# Table of density, band gap and volume per atom for crystals with the cubic perovskite structure

Calculations with r2SCAN in the unnamed code supplied the density, band gap and volume per atom shown below for 18 crystals with the cubic perovskite structure. The mean atomic mass is not a calculated result but follows directly from the formula.

| crystal | density (g/cm³) | band gap (eV) | mean atomic mass (u) | volume per atom (Å³) |
|---|---|---|---|---|
| NaSrBr3 | 2.79 | 3.71 | 70 | 41.66 |
| YCuSe3 | 5.92 | 0.00 | 78 | 21.86 |
| SrTlI3 | 4.34 | 2.92 | 135 | 51.47 |
| RuSbS3 | 5.39 | 0.00 | 64 | 19.66 |
| NaCaI3 | 3.21 | 3.08 | 89 | 45.98 |
| KGeF3 | 3.32 | 2.04 | 34 | 16.89 |
| BeNiAg3 | 6.39 | 0.00 | 78 | 20.32 |
| ZrAlPd3 | 7.97 | 0.00 | 87 | 18.24 |
| RbSrBr3 | 3.26 | 4.60 | 83 | 42.05 |
| CsGeBr3 | 4.34 | 0.71 | 89 | 34.08 |
| MnTlF3 | 6.90 | 1.77 | 63 | 15.23 |
| ZnTlBr3 | 6.01 | 0.88 | 102 | 28.13 |
| TlPbF3 | 7.13 | 1.85 | 94 | 21.81 |
| NaMgI3 | 3.67 | 1.82 | 86 | 38.79 |
| CsVO3 | 6.17 | 0.09 | 46 | 12.47 |
| KSrBr3 | 2.91 | 4.44 | 73 | 41.88 |
| HfCdO3 | 8.34 | 0.00 | 68 | 13.50 |
| KBaI3 | 3.05 | 3.76 | 111 | 60.67 |

In this table the largest volume per atom belongs to KBaI3 (60.67 Å³) and the smallest to CsVO3 (12.47 Å³). The volume per atom and the density broadly move in opposite directions: where the former is larger, the latter is usually lower. The tendency does not hold for ZnTlBr3 and KGeF3. With a volume per atom of 28.13 Å³, ZnTlBr3 exceeds KGeF3 (16.89 Å³), while its density of 6.01 g/cm³ is higher than the 3.32 g/cm³ of KGeF3. ZnTlBr3 takes up more volume per atom than KGeF3, yet it is denser. The explanation is the mean atomic mass, 102 u for ZnTlBr3 and 34 u for KGeF3. Density being mean atomic mass divided by volume per atom, the heavier atoms outweigh the additional volume. In the series NaSrBr3 41.66 Å³, KSrBr3 41.88 Å³, RbSrBr3 42.05 Å³, only one element changes, moving down a group, and the volume per atom rises at each step.